## Films that contain gallium: electron affinity and minimum direct gap

Below are 13 films that contain gallium with their electron affinity and minimum direct gap. All values come from LDA calculations run in CP2K. Before these calculations, all structures had been relaxed with PBE.

\begin{tabular}{lrrrr}
\hline
crystal & crystal structure & film & electron affinity (eV) & minimum direct gap (eV) \\
\hline
Al2Ga2AsP3(11-20) & R3m & 3.9 Å & 3.9 & 2.06 \\
ScGaN2(11-20) & P3m1 & 6.8 Å & 2.8 & 1.96 \\
Al2Ga2SbAs3(11-20) & R3m & 4.1 Å & 3.8 & 1.70 \\
GaAlN2(11-20) & P3m1 & 4.8 Å & 4.2 & 1.49 \\
GaIn3Sb4(010) & Cm & 4.6 Å & 4.0 & 1.28 \\
GaInAs2(11-20) & P3m1 & 6.3 Å & 4.5 & 1.17 \\
Ga5AsP4(100) & Imm2 & 7.9 Å & 4.2 & 1.15 \\
Al2Ga3Sb5(11-20) & R3m & 8.8 Å & 4.1 & 0.96 \\
Sc3GaN4(100) & I4/mmm & 6.7 Å & 3.3 & 0.96 \\
GaAlAs2(100) & C2 & 14.2 Å & 4.3 & 0.87 \\
GaInAsP(100) & Pmn2\_1 & 6.2 Å & 4.8 & 0.56 \\
AlGaIn3As3N2(010) & Cm & 5.8 Å & 4.6 & 0.52 \\
Al4GaAs5(11-20) & R3m & 6.1 Å & 5.0 & 0.39 \\
\hline
\end{tabular}

There is a general tendency for the minimum direct gap to be smaller in crystals where the electron affinity is larger. GaAlN2(11-20) goes against this tendency. Its electron affinity is larger than that of Sc3GaN4(100) (4.2 eV against 3.3 eV), yet its minimum direct gap is larger (1.49 eV against 0.96 eV). The 8 crystals that contain arsenic have a mean electron affinity of 4.4 eV, the others one of 3.7 eV.